Values of density of states near the Fermi level and surface energy across films that contain niobium

We report the calculated density of states near the Fermi level and surface energy of 8 films that contain niobium. All values come from PBE runs in GPAW 26.7.0.

| crystal | crystal structure | film | DOS within 0.2 eV of the Fermi level (states/eV per atom) | surface energy (J/m²) |
|---|---|---|---|---|
| TiNbSi2(010) | Immm | 6.8 Å | 0.78 | 1.30 |
| NbV(010) | Cmmm | 9.3 Å | 1.52 | 2.09 |
| TaNbSi2(010) | Amm2 | 4.9 Å | 0.73 | 2.10 |
| NbAlRu2(110) | P4/mmm | 8.8 Å | 0.58 | 2.21 |
| ZrNbN2(11-20) | P-6m2 | 4.6 Å | 0.78 | 2.30 |
| TaNb2P3(11-20) | P-6m2 | 10.0 Å | 0.54 | 2.40 |
| TaNbN2(11-20) | P-6m2 | 5.9 Å | 0.64 | 2.92 |
| Ta2NbN3(10-10) | P-62m | 13.3 Å | 0.38 | 3.12 |

At the extremes of surface energy lie Ta2NbN3(10-10), with 3.12 J/m², and TiNbSi2(010), with 1.30 J/m². In most cases, the density of states near the Fermi level is lower where the surface energy is higher. Compared with TaNbSi2(010), ZrNbN2(11-20) has a higher surface energy, 2.30 J/m² against 2.10 J/m², and nevertheless a higher density of states near the Fermi level, 0.78 states/eV per atom against 0.73 states/eV per atom. The mean surface energy is 2.78 J/m² among the 3 crystals that contain nitrogen and 2.02 J/m² among the others. The surface energy of NbV(010), 2.09 J/m², is close to that of TaNbSi2(010), 2.10 J/m². Their densities of states near the Fermi level, 1.52 states/eV per atom and 0.73 states/eV per atom, are not.